Calculated densities of states at the Fermi level for crystals that contain sulfur

We calculated the densities of states at the Fermi level of 14 crystals that contain sulfur with LDA. The runs were done in VASP 6.6.1. The table below collects the results. The crystal structures were relaxed beforehand with PBE+D3(BJ). The mean atomic mass follows from the composition. It is not an output of the calculations.

| crystal | structure | DOS at the Fermi level (states/eV per atom) | mean atomic mass (u) |
|---|---|---|---|
| ReMoSe2S2 | P-6m2 | 0.73 | 84 |
| NbPtS4 | P2/m | 0.67 | 69 |
| TaPtS4 | P2/m | 0.63 | 84 |
| TiSnSe2S2 | P3m1 | 0.63 | 65 |
| ReSnSe2S2 | P3m1 | 0.51 | 88 |
| TaSnSe2S2 | P3m1 | 0.49 | 87 |
| TaSnS4 | P2/m | 0.48 | 71 |
| NbMoSe2S2 | P-6m2 | 0.47 | 68 |
| TaMoSe2S2 | P-6m2 | 0.46 | 83 |
| VPtS4 | P2/m | 0.42 | 62 |
| Ga2Te2S | R3m | 0.39 | 85 |
| VWTe2S2 | P3m1 | 0.36 | 92 |
| NbSn2Se3S3 | P3m1 | 0.29 | 74 |
| WSnSe2S2 | P3m1 | 0.26 | 87 |

At 0.73 states/eV per atom, ReMoSe2S2 shows the highest density of states at the Fermi level of the set. WSnSe2S2 shows the lowest, with 0.26 states/eV per atom. The table gives no clear link between the mean atomic mass and the density of states at the Fermi level. Moving one element down its group gives VPtS4 0.42 states/eV per atom, NbPtS4 0.67 states/eV per atom, TaPtS4 0.63 states/eV per atom. The density of states at the Fermi level is not monotonic along this series. Consider ReMoSe2S2 and TaMoSe2S2. Their mean atomic masses are close (84 u and 83 u). Their densities of states at the Fermi level are clearly different (0.73 states/eV per atom and 0.46 states/eV per atom).